## Comparison of crystals of three elements by minimum direct gap and effective electron mass

This entry collects 12 crystals of three elements. For each one, the minimum direct gap and effective electron mass were calculated with revTPSS, and the runs were done in VASP. Structures were relaxed with r2SCAN first, and the properties were then calculated on those fixed structures with a different method.

| crystal | structure | minimum direct gap (eV) | electron mass (mₑ) |
|---|---|---|---|
| HfSiO4 | I4_1md | 3.44 | 1.314 |
| ZrHfO4 | P-4m2 | 4.50 | 0.832 |
| Ca2Br3Cl | Pm | 4.87 | 0.764 |
| Ge2PN3 | P2_1 | 1.57 | 0.543 |
| AgPO3 | R-3 | 1.20 | 0.391 |
| CaMgS2 | P4/mmm | 2.54 | 0.340 |
| ZrSiC2 | P3m1 | 0.32 | 0.318 |
| Zr3Sn3N8 | R3 | 1.19 | 0.266 |
| GeSnO4 | Pnc2 | 1.64 | 0.183 |
| SrMgSe2 | P4/mmm | 1.17 | 0.139 |
| Mg4As2Se | P-6m2 | 0.86 | 0.138 |
| Zn5Te4Se | R3m | 0.89 | 0.116 |

Of all entries, Ca2Br3Cl has the largest minimum direct gap (4.87 eV) and ZrSiC2 has the smallest minimum direct gap (0.32 eV). As a rough rule in this set, the larger the minimum direct gap, the larger the effective electron mass, with some pairs breaking the pattern. The trend does not hold for SrMgSe2 compared with ZrSiC2. Although SrMgSe2 has the larger minimum direct gap, 1.17 eV against 0.32 eV, its effective electron mass of 0.139 mₑ is smaller than the 0.318 mₑ of ZrSiC2.